This entry collects elastic constant C13, elastic constant C12 and band gap of 7 crystals of space group R-3. We calculated everything with LDA, using CP2K.

| crystal | C13 (GPa) | C12 (GPa) | band gap (eV) |
|---|---|---|---|
| MgTiO3 | 97.83 | 156 | 3.6 |
| MgGeO3 | 82.85 | 140 | 4.1 |
| MgSnO3 | 82.79 | 124 | 2.9 |
| CaPbO3 | 76.17 | 116 | 1.9 |
| La2SnPbO6 | 44.13 | 114 | 2.1 |
| KSbO3 | 34.69 | 86 | 2.7 |
| Si | 44.89 | 44 | 0.0 |

Roughly speaking, elastic constant C12 follows elastic constant C13: a higher elastic constant C13 mostly goes with a higher elastic constant C12. Si and La2SnPbO6 don't fit this. The elastic constant C13 of Si is higher (44.89 GPa vs. 44.13 GPa), but its elastic constant C12 of 44 GPa is lower than the 114 GPa of La2SnPbO6.

Calculated band gaps with LDA are, as a rule, smaller than what is measured.